Density and net spin moment per atom of crystals that contain oxygen

For 9 crystals that contain oxygen, the density and net spin moment per atom listed here come from calculations with PBEsol, carried out in VASP 6.6.1.

```json
[
  {"crystal": "Cd4Fe4CO", "structure": "Pmmm", "density (g/cm³)": 7.581, "net moment per atom (μB)": 1.1},
  {"crystal": "LiMn4O8", "structure": "R-3m", "density (g/cm³)": 4.312, "net moment per atom (μB)": 0.8},
  {"crystal": "ScAl2FeO6", "structure": "P-3m1", "density (g/cm³)": 4.135, "net moment per atom (μB)": 0.5},
  {"crystal": "VO2", "structure": "I4/mmm", "density (g/cm³)": 1.982, "net moment per atom (μB)": 0.3},
  {"crystal": "SrNi2O6", "structure": "P-31m", "density (g/cm³)": 4.593, "net moment per atom (μB)": 0.2},
  {"crystal": "ScTi2BiO6", "structure": "R3", "density (g/cm³)": 6.362, "net moment per atom (μB)": 0.2},
  {"crystal": "HfTiV2O8", "structure": "C222", "density (g/cm³)": 5.453, "net moment per atom (μB)": 0.2},
  {"crystal": "Ca4TiRuO8", "structure": "Cmmm", "density (g/cm³)": 4.205, "net moment per atom (μB)": 0.1},
  {"crystal": "WMoO5", "structure": "Pmmm", "density (g/cm³)": 6.505, "net moment per atom (μB)": 0.0}
]
```

No consistent relation between the density and the net spin moment per atom emerges from these values. A mean net spin moment per atom of 0.2 μB for the 3 crystals that contain titanium stands against 0.5 μB for all the others.